For 6 crystals with the antifluorite structure, the elastic constant C44, mean nearest-neighbour distance and Poisson's ratio were calculated with WC. The calculations were done in GPAW 26.7.0. The table shows the results.

```
crystal  C44 (GPa)  mean nearest-neighbour distance (Å)  Poisson's ratio
Be2C         203.3                                 1.88             0.09
Mg2C          56.6                                 2.35             0.16
Mg2Ge         42.9                                 2.76             0.18
Mg2Si         45.6                                 2.74             0.18
Mg2Sn         31.5                                 2.92             0.23
Mg2Pb         26.2                                 2.96             0.25
```

The mean nearest-neighbour distance and the elastic constant C44 put the crystals in opposite orders. Every crystal fits this.